Here are the maximum gap near the Fermi level, defect formation energy, maximum shift of a host atom and outward shift of the neighbours of 11 point defects in crystals that contain phosphorus. None of these values is taken from experiment: each comes from my own PBE calculation in VASP.

```
crystal     crystal structure                                                defect  max. gap near the Fermi level (eV)  defect formation energy (eV)  max. shift of a host atom (Å)  mean outward shift of neighbours (Å)
AlGa5As5P                  Pm     Al-on-Ga antisite (site 2 of 5), cell of 24 atoms                                 0.7                          -0.3                           0.01                                -0.007
AlGaSbP                  Pmm2                   Ga-on-Al antisite, cell of 32 atoms                                 0.2                           0.2                           0.02                                 0.005
Ga6AsP5                  Pmm2      As-on-P antisite (site 2 of 3), cell of 24 atoms                                 1.2                           0.2                           0.07                                 0.064
Ga4As3P                 P-43m                    As-on-P antisite, cell of 32 atoms                                 0.5                           0.1                           0.07                                 0.071
AlGaInP3                 P3m1     Ga-on-In antisite (site 2 of 2), cell of 36 atoms                                 1.0                          -0.5                           0.16                                -0.138
Al6Sb2AsP3                 C2                    P-on-Sb antisite, cell of 36 atoms                                 0.9                          -1.1                           0.22                                -0.211
Al4As3P                  Pmm2                           P vacancy, cell of 31 atoms                                 0.7                           4.3                           0.29                                -0.196
MgMo2P2O10                 P1             P vacancy (site 1 of 2), cell of 29 atoms                                 1.9                           1.8                           0.52                                 0.297
GaIn3As3P                Amm2  As vacancy (next to 2 Ga and 2 In), cell of 31 atoms                                 0.3                           2.7                           0.53                                -0.040
B2PN                       Cm             N vacancy (site 1 of 3), cell of 23 atoms                                 0.7                           4.7                           0.59                                 0.252
Ga4AsP3                  Amm2             P vacancy (site 1 of 2), cell of 31 atoms                                 0.4                           3.1                           0.79                                -0.146
```

Sorting the crystals by defect formation energy does not bring their outward shift of the neighbours into any recognisable order. The mean outward shift of the neighbours is -0.109 Å among the 5 crystals that contain aluminium and 0.083 Å among the others. Each defect is neutral, and any atom added or removed is exchanged with its pure element.